## Gap between filled and empty levels and distance to the site's neighbours of platinum-doped crystals that contain oxygen

For 8 platinum-doped crystals that contain oxygen, gap between filled and empty levels and distance to the site's neighbours as calculated with HSE06 using the unnamed code.

```
crystal   crystal structure                      defect  gap between filled and empty levels (eV)  mean distance to neighbours (Å)
AuPO4                  C2/c  Pt-doped, cell of 36 atoms                                     1.846                             1.95
LiNb3O8                Cmcm  Pt-doped, cell of 48 atoms                                     0.000                             1.98
InGaZnO4                R3m  Pt-doped, cell of 28 atoms                                     1.247                             2.04
SiO2               P4_2/mnm  Pt-doped, cell of 48 atoms                                     5.076                             1.93
Si2N2O               Cmc2_1  Pt-doped, cell of 40 atoms                                     2.021                             1.98
ZrO2               P4_2/nmc  Pt-doped, cell of 48 atoms                                     4.099                             2.00
PbTiO3                 P4mm  Pt-doped, cell of 30 atoms                                     3.297                             1.99
BaNiO3               P6_3mc  Pt-doped, cell of 30 atoms                                     3.023                             2.00
```

Pt-doped SiO2 has the largest gap between filled and empty levels (5.076 eV), and Pt-doped LiNb3O8 has the smallest gap between filled and empty levels (0.000 eV). Between gap between filled and empty levels and distance to the site's neighbours there is no clear trend in these data.